### Crystals that contain niobium: elastic constant C12, formation energy, minimum direct gap and transverse speed of sound

The table below lists the elastic constant C12, formation energy, minimum direct gap and transverse speed of sound of 6 crystals that contain niobium. I calculate all values with r2SCAN in the unnamed code.

```
crystal             C12 (GPa)  formation energy (eV/atom)  minimum direct gap (eV)  transverse speed of sound (km/s)
NbO2 (I4_1/a)           125.9                       −2.79                      0.8                              3.94
Cs2TaNbO6 (P4/mmm)       99.7                       −2.55                      1.7                              4.10
LaNbSiGeO8 (I-4m2)       58.5                       −2.73                      3.0                              3.74
LuNbSiGeO8 (I-4m2)       74.5                       −2.85                      3.5                              3.99
Na2TaNbO6 (P4/mmm)       77.7                       −2.79                      2.5                              4.56
Rb2TaNbO6 (P4/mmm)       88.6                       −2.75                      2.3                              4.41
```

In this table, the transverse speed of sound does not follow the elastic constant C12 in any clear way. The crystals that contain tantalum (3 of them) have a mean transverse speed of sound of 4.36 km/s, the others one of 3.89 km/s.

These calculations do not show whether all of these crystals can be made, and some of them exist only on paper.